### Calculated band gap, ionisation energy and electron affinity of films that contain cadmium

Here are 9 films that contain cadmium, each with its band gap, ionisation energy and electron affinity as calculated with HSE06 in VASP. Relaxation of the structures was done separately, with PBEsol.

```
crystal	crystal structure	film	band gap (eV)	ionisation energy (eV)	electron affinity (eV)
Sr2Cd3O5(001)	–	12 Å, Sr at the surface	1.837	3.783	1.9
ZnCd2Te3(11-20)	P3m1	4.5 Å	2.893	5.849	3.0
CaCd2As2(11-20)	P-3m1	4.4 Å	1.701	5.006	3.3
ZnCdSe2(010)	Cm	8.3 Å	2.768	6.388	3.6
CdS(110)	zinc blende	12.4 Å	2.566	6.616	4.1
ZnCdHgSe3(11-20)	P3m1	10.5 Å	1.871	6.090	4.2
CaCdTe2(110)	–	9 Å, Cd at the surface	0.830	5.819	5.0
CdO(110)	zinc blende	10.8 Å	1.496	6.615	5.1
CdPdO3(010)	Cc	21.3 Å	0.165	7.033	6.9
```

Crystals with a larger band gap tend to have a smaller electron affinity. ZnCdSe2(010) and Sr2Cd3O5(001) are an exception. ZnCdSe2(010) has a larger band gap than Sr2Cd3O5(001) (2.768 eV and 1.837 eV), but a larger electron affinity (3.6 eV and 1.9 eV). The mean band gap is 2.511 eV among the 3 crystals that contain zinc and 1.432 eV among the others. By band gap, ZnCd2Te3(11-20) comes out on top with 2.893 eV and CdPdO3(010) at the bottom with 0.165 eV.